**Formation energies for a set of crystals of space group R3m that contain molybdenum**

I calculated the formation energies of 7 crystals of space group R3m that contain molybdenum with PBEsol in VASP, and the results are in the table below. The mean atomic mass needs no calculation of this kind, since it follows from the formula of each crystal.

```
crystal      mean atomic mass (u)  formation energy (eV/atom)
KMoSO                          46                     −1.0930
ZrHf3Mo8                      116                     −0.1565
LiMoSO                         38                     −1.3559
NaMoSO                         42                     −1.1890
WMoN                           98                     −0.3191
CoNiMoSi3                      50                     −0.3504
TiNb2Co7Mo3                    72                     −0.1708
```

There is a general tendency for the mean atomic mass and the formation energy to rise together, though not in every case. This does not hold for WMoN and TiNb2Co7Mo3. Although WMoN has a higher mean atomic mass, 98 u against 72 u, its formation energy of −0.3191 eV/atom is lower than the −0.1708 eV/atom of TiNb2Co7Mo3. If you separate the 3 crystals that contain sulfur from the others, the mean formation energy comes to −1.2126 eV/atom for them and −0.2492 eV/atom for the rest.